# Computed ionisation energy, band gap and electron affinity, films with (100) faces

VASP 6.6.1 was used with RPBE to calculate the ionisation energy, band gap and electron affinity of the 15 films with (100) faces tabulated below. Structures were taken as relaxed with PBE prior to the calculations reported here.

| crystal | crystal structure | film | ionisation energy (eV) | band gap (eV) | electron affinity (eV) |
|---|---|---|---|---|---|
| HfO2(100) | P4_2/nmc | 3.6 Å | 6.0 | 3.9 | 2.103 |
| K2PdAs2(100) | Cmcm | 13.2 Å | 2.5 | 0.2 | 2.231 |
| Al2O3(100) | C2/m | 17.4 Å | 6.7 | 4.3 | 2.418 |
| LaCuSO(100) | P4/nmm | 6.0 Å | 3.5 | 0.9 | 2.586 |
| BaZnPF(100) | P4/nmm | 6.3 Å | 3.6 | 0.9 | 2.730 |
| Pb6SeS5(100) | C2/m | 12.8 Å | 4.4 | 1.2 | 3.201 |
| Si5Ge(100) | I-4m2 | 7.8 Å, H-capped | 4.7 | 1.3 | 3.412 |
| Si3GeSn2(100) | Imm2 | 4.2 Å, H-capped | 4.8 | 1.4 | 3.426 |
| CuBiSeO(100) | P4/nmm | 7.9 Å | 4.1 | 0.5 | 3.600 |
| AlIn2SbAs2(100) | Imm2 | 4.4 Å | 5.0 | 1.4 | 3.674 |
| SiGeO4(100) | C2 | 4.2 Å | 8.0 | 4.2 | 3.840 |
| Al2Ga3As5(100) | Imm2 | 8.1 Å | 5.1 | 1.2 | 3.854 |
| GaIn4As5(100) | Imm2 | 8.6 Å | 4.8 | 0.9 | 3.944 |
| AlGa2As3(100) | Imm2 | 10.2 Å | 5.0 | 0.9 | 4.089 |
| Si2GeC(100) | Pmn2_1 | 8.6 Å | 4.7 | 0.4 | 4.263 |

On the whole, band gap and ionisation energy rise together: where the band gap is larger, the ionisation energy tends to be higher as well. Si5Ge(100) and AlGa2As3(100) go against this tendency. The band gap of Si5Ge(100) is larger (1.3 eV compared with 0.9 eV), but its ionisation energy, at 4.7 eV, is lower than the 5.0 eV of AlGa2As3(100).

Of the crystals listed, K2PdAs2(100) has the smallest band gap (0.2 eV) and Al2O3(100) the largest (4.3 eV). The 5 crystals that contain oxygen have a mean band gap of 2.8 eV. For the remaining entries the mean is 1.0 eV.